## Point defects in crystals that contain indium: maximum gap near the Fermi level and maximum shift of a host atom

Calculations with PBEsol in VASP 6.6.1 gave the maximum gap near the Fermi level and maximum shift of a host atom of 10 point defects in crystals that contain indium. The table below shows the results.

| crystal | crystal structure | defect | max. gap near the Fermi level (eV) | max. shift of a host atom (Å) |
|---|---|---|---|---|
| ScGaIn2O6 | R3 | Ga vacancy, cell of 39 atoms | 2.36 | 0.26 |
| Mg2AlIn3O8 | R-3m | In-on-Mg antisite, cell of 28 atoms | 1.55 | 0.08 |
| Al2GaIn2P5 | Imm2 | Al-on-In antisite, cell of 30 atoms | 1.44 | 0.15 |
| Zn3AlInO6 | R3m | O interstitial, cell of 34 atoms | 0.97 | 0.75 |
| AlInAsP | P3m1 | Al-on-In antisite (site 3 of 3), cell of 36 atoms | 0.93 | 0.16 |
| AlInAs2 | P-4m2 | In vacancy, cell of 31 atoms | 0.50 | 0.39 |
| Al2Ga3InP6 | P-4m2 | P-on-Al antisite, cell of 24 atoms | 0.33 | 0.04 |
| YSc2InN4 | I-4m2 | N vacancy (next to 1 In, 3 Sc and 2 Y), cell of 31 atoms | 0.30 | 0.16 |
| AlIn3N4 | Pm | Ar interstitial, cell of 33 atoms | 0.28 | 1.55 |
| AlGa2InAs4 | Pm | In-on-Ga antisite (site 1 of 2), cell of 32 atoms | 0.24 | 0.14 |

The Ga vacancy in ScGaIn2O6 has the largest maximum gap near the Fermi level in the table (2.36 eV). The smallest belongs to the In-on-Ga antisite in AlGa2InAs4 (0.24 eV). Knowing the maximum shift of a host atom of a crystal in this table says little about its maximum gap near the Fermi level. Averaged over the 3 crystals that contain oxygen, the maximum gap near the Fermi level is 1.63 eV. Averaged over the others, it is 0.57 eV.